# Density, band gap and lattice parameter c for a set of crystals of space group I-42d that contain sulfur

The table below lists the density, band gap and lattice parameter c of 11 crystals of space group I-42d that contain sulfur, all calculated at the r2SCAN level with VASP.

```
crystal	density (g/cm³)	band gap (eV)	c (Å)
InAuS2	6.47	0.000	11.49
TlCuS2	6.20	0.000	11.25
MgHgS2	4.95	1.698	11.64
CdZnS2	4.51	1.982	11.12
GaCuS2	4.41	1.256	10.51
CuBS2	4.09	1.964	9.03
AlAgS2	3.90	2.504	10.34
AlCuS2	3.50	2.296	10.47
ZnBeS2	3.42	3.579	10.14
Mg2SeS	2.73	3.643	11.57
Al2CS	2.68	2.067	9.68
```

Of the crystals in the table, InAuS2 has the highest density, at 6.47 g/cm³, and Al2CS the lowest, at 2.68 g/cm³. A larger band gap tends to go with a lower density in this table. Compare AlAgS2 with Al2CS: the band gap is larger for AlAgS2 (2.504 eV, against 2.067 eV), whereas the density is higher (3.90 g/cm³, against 2.68 g/cm³). A mean density of 3.36 g/cm³ is found for the 3 crystals that contain aluminium, and one of 4.60 g/cm³ for the remaining crystals.